Table: volume per atom, density and formation energy for crystals that contain fluorine

Below are the volume per atom, density and formation energy of 8 crystals that contain fluorine. None of these numbers comes from experiment. They were all calculated in UPET at the PET-MAD-S 1.6 level.

| crystal | volume per atom (Å³) | density (g/cm³) | formation energy (eV/atom) |
|---|---|---|---|
| Ba2NF (P-3m1) | 22.44 | 5.69 | −1.9979 |
| LiAgF2 (Pmn2_1) | 12.81 | 4.95 | −2.1264 |
| La3Si2F (P-4m2) | 27.88 | 4.88 | −1.2771 |
| TiNF (half-Heusler) | 9.77 | 4.58 | −2.0596 |
| Cs2LiGaF6 (P-3m1) | 16.87 | 4.49 | −3.1068 |
| MgZnF4 (P-42_1m) | 11.18 | 4.10 | −3.2383 |
| LiMgAlF6 (P312) | 9.75 | 3.26 | −3.7340 |
| Na3ClF2 (C2/c) | 15.65 | 2.52 | −2.6038 |

The formation energy and the density tend to rise together in this table. A crystal with a higher formation energy will most often have a higher density. A few may break the pattern. Here is a case that breaks the rule. Na3ClF2 has a formation energy of −2.6038 eV/atom, MgZnF4 one of −3.2383 eV/atom. So the formation energy is higher for Na3ClF2. Its density is 2.52 g/cm³, though, and that is lower than 4.10 g/cm³ for MgZnF4. In this table, 3 crystals contain lithium. Their mean formation energy is −2.9891 eV/atom. The remaining crystals average −2.2353 eV/atom. Which crystal has the highest formation energy? It is La3Si2F, at −1.2771 eV/atom. The lowest belongs to LiMgAlF6, at −3.7340 eV/atom.